Table of mean nearest-neighbour distance and minimum optical phonon frequency for crystals of the Cu3Au type

I calculated the mean nearest-neighbour distance and minimum optical phonon frequency of 8 crystals of the Cu3Au type with LDA, using GPAW 26.7.0, and put the results in the table below.

\begin{tabular}{lrr}
\hline
crystal & mean nearest-neighbour distance (Å) & min. optical phonon at Γ (cm⁻¹) \\
\hline
LaSn3 & 3.314 & 59 \\
Ag3Bi & 2.992 & 69 \\
LaIn3 & 3.285 & 74 \\
YSn3 & 3.247 & 76 \\
Au3Pt & 2.847 & 98 \\
ZrGa3 & 2.846 & 124 \\
MgPd3 & 2.733 & 144 \\
Pd3Pt & 2.723 & 144 \\
\hline
\end{tabular}

LaSn3 has the largest mean nearest-neighbour distance in the table at 3.314 Å, and Pd3Pt has the smallest mean nearest-neighbour distance at 2.723 Å. In general, the minimum optical phonon frequency goes down as the mean nearest-neighbour distance goes up. Where the mean nearest-neighbour distance is larger, the minimum optical phonon frequency tends to be lower. One case that doesn't fit is LaIn3 compared with Ag3Bi. The mean nearest-neighbour distance of LaIn3 is 3.285 Å and that of Ag3Bi is 2.992 Å, but the minimum optical phonon frequency of LaIn3 (74 cm⁻¹) is higher than the 69 cm⁻¹ of Ag3Bi.